Table of minimum direct gap, effective electron mass and mean nearest-neighbour distance, crystals of space group Fm-3m

This table holds calculated minimum direct gap, effective electron mass and mean nearest-neighbour distance for 14 crystals of space group Fm-3m. The method was PBEsol, and the program was VASP. The mean atomic mass is not a calculated result. It follows from the formula.

| crystal | minimum direct gap (eV) | mean atomic mass (u) | electron mass (mₑ) | mean nearest-neighbour distance (Å) |
|---|---|---|---|---|
| Sr2TiPbO6 | 2.00 | 53 | 0.4 | 2.142 |
| Cs2LaAgCl6 | 3.65 | 73 | 0.8 | 2.909 |
| Li2SnCl6 | 2.17 | 38 | 0.4 | 2.645 |
| NaTi2BiO6 | 1.72 | 42 | 0.3 | 2.087 |
| Cs3YBr6 | 4.07 | 97 | 0.4 | 3.124 |
| Rb2CuSbCl6 | 1.71 | 57 | 0.4 | 2.697 |
| RbK2BiCl6 | 3.89 | 59 | 0.7 | 2.986 |
| Na3InF6 | 4.81 | 30 | 0.6 | 2.258 |
| ZrSnPb2O6 | 2.49 | 72 | 0.3 | 2.217 |
| Mg2HfTiO6 | 1.19 | 37 | 0.3 | 2.091 |
| Cs2NaSbCl6 | 3.15 | 62 | 0.5 | 2.870 |
| Cs2AgAsBr6 | 1.78 | 93 | 0.2 | 2.893 |
| LuNbPb2O6 | 2.37 | 78 | 0.3 | 2.179 |
| Mg2ZrHfO6 | 0.78 | 41 | 0.2 | 2.190 |

The minimum direct gap spans from 0.78 eV for Mg2ZrHfO6 to 4.81 eV for Na3InF6. A larger minimum direct gap usually goes with a larger effective electron mass in this table.

The trend fails for ZrSnPb2O6 against Rb2CuSbCl6. Minimum direct gap: 2.49 eV and 1.71 eV. Effective electron mass: 0.3 mₑ and 0.4 mₑ. The effective electron mass of ZrSnPb2O6 is smaller despite the larger minimum direct gap. One more exception concerns Cs2AgAsBr6 and Mg2HfTiO6. The minimum direct gap is 1.78 eV for Cs2AgAsBr6 and 1.19 eV for Mg2HfTiO6, so it is larger for Cs2AgAsBr6. The effective electron mass is 0.2 mₑ for Cs2AgAsBr6 and 0.3 mₑ for Mg2HfTiO6. So Cs2AgAsBr6 has the smaller effective electron mass here as well.

Whether each crystal can be made is not known from these calculations. Some are paper structures only.